### Calculated maximum zone-centre phonon frequency without LO shift, minimum optical phonon frequency and minimum direct gap of crystals that contain palladium

Calculations with PBE in VASP gave the maximum zone-centre phonon frequency without LO shift, minimum optical phonon frequency and minimum direct gap of 8 crystals that contain palladium. The table shows the results. Unlike the other columns, the mean atomic mass is not computed. It is fixed by the formula.

```
crystal      structure  max. phonon at Γ, no LO shift (cm⁻¹)  mean atomic mass (u)  min. optical phonon at Γ (cm⁻¹)  minimum direct gap (eV)
Li2PdH4         I4/mmm                               1885.86                  17.8                            203.5                     2.06
CaPdF6             R-3                                561.98                  32.6                             93.6                     2.06
PdPtF8              C2                                644.13                  45.3                             28.1                     0.73
CdPdO2            Pmna                                552.99                  62.7                            -44.5                     0.94
K2PdC2           P-3m1                               1815.62                  41.7                             51.2                     1.41
Cs2PdCl4        P4/mmm                                303.70                  73.4                             46.6                     1.68
Rb2PdC2          P-3m1                               1809.17                  60.3                             36.1                     1.53
ZrPdSn    half-Heusler                                188.50                 105.5                            167.9                     1.01
```

The mean atomic mass and the maximum zone-centre phonon frequency without LO shift tend to move in opposite directions. A higher mean atomic mass usually goes with a lower maximum zone-centre phonon frequency without LO shift. Rb2PdC2 and CaPdF6 break the pattern. The mean atomic mass is 60.3 u for Rb2PdC2 and 32.6 u for CaPdF6. The maximum zone-centre phonon frequency without LO shift is 1809.17 cm⁻¹ for Rb2PdC2 and 561.98 cm⁻¹ for CaPdF6, so that of Rb2PdC2 is higher. In this table, the maximum zone-centre phonon frequency without LO shift of Li2PdH4 is the highest, at 1885.86 cm⁻¹. That of ZrPdSn is the lowest, at 188.50 cm⁻¹. The table lists imaginary frequencies as negative numbers. Any such mode means the structure is not stable as given.